# Defect formation energy and maximum shift of a host atom: values for point defects in crystals that contain selenium

This table collects calculated defect formation energy and maximum shift of a host atom for 14 point defects in crystals that contain selenium. All values come from rev-vdW-DF2 calculations carried out in VASP.

| crystal | crystal structure | defect | defect formation energy (eV) | max. shift of a host atom (Å) |
|---|---|---|---|---|
| TiMoSeS3 | P3m1 | Mo-on-Se antisite (next to 3 Mo), cell of 36 atoms | 3.59 | 0.3 |
| Nb2Mo2Se7S | P3m1 | Se vacancy (site 4 of 7), cell of 35 atoms | 2.57 | 0.3 |
| Ti2SeSO | P-6m2 | Ti vacancy (3-fold site), cell of 29 atoms | 2.56 | 0.4 |
| WTeSe | Pm | W interstitial, cell of 25 atoms | 4.74 | 1.0 |
| TaMoSe2S2 | P-6m2 | Se vacancy, cell of 23 atoms | 3.00 | 0.0 |
| SnSeS | P6_3mc | S-on-Sn antisite, cell of 24 atoms | 2.28 | 0.1 |
| Mo4Te3SeS4 | Cm | Te-on-S antisite (site 2 of 4), cell of 24 atoms | 1.13 | 0.2 |
| WMoSe4 | P-6m2 | Mo-on-Se antisite (next to 3 W), cell of 24 atoms | 4.95 | 0.1 |
| W3MoSe4S4 | Pmm2 | W vacancy (site 1 of 3), cell of 23 atoms | 6.29 | 0.1 |
| GeSb2Se4 | – | Sb vacancy (site 2 of 2), sheet, cell of 27 atoms | 1.52 | 0.2 |
| TiWTe2Se2 | P3m1 | W-on-Ti antisite, cell of 24 atoms | 2.01 | 0.1 |
| PdSeS | Pca2_1 | Se-on-Pd antisite, cell of 24 atoms | 1.67 | 0.3 |
| PtMoTeSe3 | P3m1 | Mo vacancy, cell of 23 atoms | 3.23 | 0.1 |
| WMo3Te5Se3 | P3m1 | Mo-on-Se antisite (site 2 of 3), cell of 36 atoms | 4.84 | 0.1 |

The defect formation energy ranges from 1.13 eV for the Te-on-S antisite in Mo4Te3SeS4 to 6.29 eV for the W vacancy in W3MoSe4S4. The maximum shift of a host atom and the defect formation energy show no clear relation in this table. Among the entries, 5 crystals contain tungsten. Their mean defect formation energy is 4.57 eV, while that of the others is 2.39 eV.